**Results for crystals that contain cobalt: mean nearest-neighbour distance, maximum zone-centre phonon frequency without LO shift and minimum optical phonon frequency**

The table lists the mean nearest-neighbour distance, maximum zone-centre phonon frequency without LO shift and minimum optical phonon frequency of 7 crystals that contain cobalt, calculated with r2SCAN in VASP. The column for mean atomic mass follows directly from each formula and involves no calculation of the crystal.

\begin{tabular}{lrrrrr}
\hline
crystal & structure & mean nearest-neighbour distance (Å) & mean atomic mass (u) & max. phonon at Γ, no LO shift (cm⁻¹) & min. optical phonon at Γ (cm⁻¹) \\
\hline
MnCo & WC type & 2.412 & 57 & 318 & 214.8 \\
Al2CoRu & P4/mmm & 2.509 & 53 & 393 & 186.9 \\
HfInFeCo & F-43m & 2.673 & 102 & 240 & 174.1 \\
CoGe & P2\_13 & 2.352 & 66 & 299 & 144.2 \\
Co2SO & P-6m2 & 2.170 & 41 & 415 & 144.2 \\
Al4CoIr & P4/mmm & 2.473 & 60 & 424 & 129.8 \\
Ta2Al3Co & R-3m & 2.591 & 84 & 557 & 113.6 \\
\hline
\end{tabular}

The mean nearest-neighbour distance ranges from 2.170 Å for Co2SO to 2.673 Å for HfInFeCo. As a rule, the mean nearest-neighbour distance is larger for the crystals whose mean atomic mass is higher. The tendency does not hold for CoGe and Al2CoRu. Although CoGe has the higher mean atomic mass, 66 u against 53 u, its mean nearest-neighbour distance of 2.352 Å is smaller than the 2.509 Å of Al2CoRu.